## Exercise: net spin moment per atom and density of states near the Fermi level across crystals that contain samarium

The table below lists the calculated net spin moment per atom and density of states near the Fermi level of 12 crystals that contain samarium, obtained with PBEsol in VASP.

```
crystal,structure,net moment per atom (μB),DOS within 0.2 eV of the Fermi level (states/eV per atom)
CaSm,P4/mmm,3.38,5.206
CeSm,P4/mmm,3.15,5.110
SmO,rock salt,2.91,3.555
SmMn2Si2,I4/mmm,1.79,2.050
SmGa2FeNi,I-4m2,1.43,2.415
LiSmO2,P6_3/mmc,1.25,1.414
KSmO2,P6_3/mmc,1.24,1.491
SmVO3,cubic perovskite,1.13,2.014
SmScIr4,F-43m,0.86,2.084
SmB5C,P4mm,0.84,1.400
SmIn5Rh,P4/mmm,0.82,1.694
SmRu3Si2,P6/mmm,0.80,2.022
```

Of all entries, CaSm shows the highest density of states near the Fermi level (5.206 states/eV per atom), while SmB5C shows the lowest (1.400 states/eV per atom). Next, set density of states near the Fermi level against net spin moment per atom. On the whole, the crystals with a higher density of states near the Fermi level are those with a larger net spin moment per atom. SmRu3Si2 runs against this trend. Its density of states near the Fermi level is higher than that of LiSmO2 (2.022 states/eV per atom against 1.414 states/eV per atom), yet its net spin moment per atom is smaller (0.80 μB against 1.25 μB).